# Table of maximum gap near the Fermi level, outward shift of the neighbours, defect formation energy and maximum shift of a host atom for point defects in crystals that contain yttrium

For 10 point defects in crystals that contain yttrium, the table gives the maximum gap near the Fermi level, outward shift of the neighbours, defect formation energy and maximum shift of a host atom as calculated in VASP at the PBEsol level.

```
crystal    crystal structure                                                    defect  max. gap near the Fermi level (eV)  mean outward shift of neighbours (Å)  defect formation energy (eV)  max. shift of a host atom (Å)
YTaO4                   P2/c                        Y-on-Ta antisite, cell of 24 atoms                               3.633                                  0.20                           4.0                          0.380
YScTa2O8                  P2  O vacancy (next to 1 Sc, 1 Ta and 1 Y), cell of 23 atoms                               2.977                                 -0.03                           6.9                          0.182
YNbO4                   P2/c                               Y vacancy, cell of 23 atoms                               2.693                                  0.17                          14.8                          0.322
NaYS2                   R-3m                              Na vacancy, cell of 27 atoms                               2.217                                  0.04                           3.6                          0.043
YScInN3                 P3m1                       In-on-Sc antisite, cell of 24 atoms                               1.369                                  0.05                           4.4                          0.068
Y2Sc2InN5                 Cm         In-on-Sc antisite (site 1 of 2), cell of 30 atoms                               1.140                                  0.07                           4.3                          0.090
Y2ScInN4                 R3m          In-on-Y antisite (site 1 of 2), cell of 32 atoms                               1.082                                  0.02                           4.1                          0.030
Y2GaN3                  P3m1                 Y vacancy (site 1 of 4), cell of 35 atoms                               0.525                                  0.43                           9.9                          0.990
YSc3InN5                  Cm       N vacancy (next to 2 In and 4 Sc), cell of 29 atoms                               0.357                                  0.06                           2.3                          0.157
YGaN2                  P-4m2                               Y vacancy, cell of 31 atoms                               0.228                                  0.15                           7.8                          0.328
```

Knowing the outward shift of the neighbours of a crystal in this table tells little about its maximum gap near the Fermi level. Averaged over the 3 crystals that contain oxygen, the maximum gap near the Fermi level is 3.101 eV. For the rest it is 0.988 eV. The Y-on-Ta antisite in YTaO4 has the largest maximum gap near the Fermi level in the table, 3.633 eV, and the Y vacancy in YGaN2 has the smallest maximum gap near the Fermi level, 0.228 eV. The defects are neutral. Their energies refer to atoms exchanged with the pure elements.